Summary of maximum shift of a host atom, outward shift of the neighbours and defect formation energy across point defects in crystals that contain lead

Entries: 9 point defects in crystals that contain lead. Columns: maximum shift of a host atom, outward shift of the neighbours and defect formation energy, as calculated with PBEsol in VASP.

\begin{tabular}{lrrrrr}
\hline
crystal & crystal structure & defect & max. shift of a host atom (Å) & mean outward shift of neighbours (Å) & defect formation energy (eV) \\
\hline
Sn2Pb3Se2S3 & R3m & Pb vacancy (site 2 of 3), cell of 29 atoms & 0.2 & 0.147 & 1.604 \\
Si2PbC3 & P6\_3mc & Si-on-Pb antisite, cell of 36 atoms & 0.3 & -0.271 & -4.663 \\
PbTiO3 & P4mm & Pb-on-Ti antisite, cell of 30 atoms & 0.2 & 0.154 & 7.711 \\
Ag5Pb2O6 & P-31m & Ag vacancy (3-fold site), cell of 25 atoms & 0.1 & 0.077 & 0.419 \\
SrYPb6 & Fm-3m & Sr-on-Pb antisite, cell of 32 atoms & 0.3 & 0.065 & -0.180 \\
ZrTi2Pb3O9 & Cmm2 & Ti vacancy, cell of 29 atoms & 1.2 & 0.301 & 11.659 \\
Sn4Pb2Te3Se3 & P2/m & Se-on-Pb antisite (next to 4 Se and 2 Te), cell of 24 atoms & 0.3 & -0.008 & 1.821 \\
Pd3Pb2S2 & R-3m & Pb vacancy (8-fold site), cell of 27 atoms & 0.0 & 0.001 & 1.855 \\
MgPbO2 & P4/nmm & Pb vacancy, cell of 31 atoms & 0.2 & 0.242 & 4.199 \\
\hline
\end{tabular}

The outward shift of the neighbours spans -0.271 Å (the Si-on-Pb antisite in Si2PbC3) to 0.301 Å (the Ti vacancy in ZrTi2Pb3O9). Where the defect formation energy is higher, the outward shift of the neighbours is larger in most cases. The Se-on-Pb antisite in Sn4Pb2Te3Se3 and the Ag vacancy in Ag5Pb2O6 run against this: the Se-on-Pb antisite in Sn4Pb2Te3Se3 has the higher defect formation energy (1.821 eV against 0.419 eV), yet its outward shift of the neighbours is smaller, -0.008 Å against 0.077 Å. Mean outward shift of the neighbours: 0.194 Å for the 4 crystals that contain oxygen, -0.013 Å for the rest. For each defect: neutral charge, atoms added or removed via the pure elements.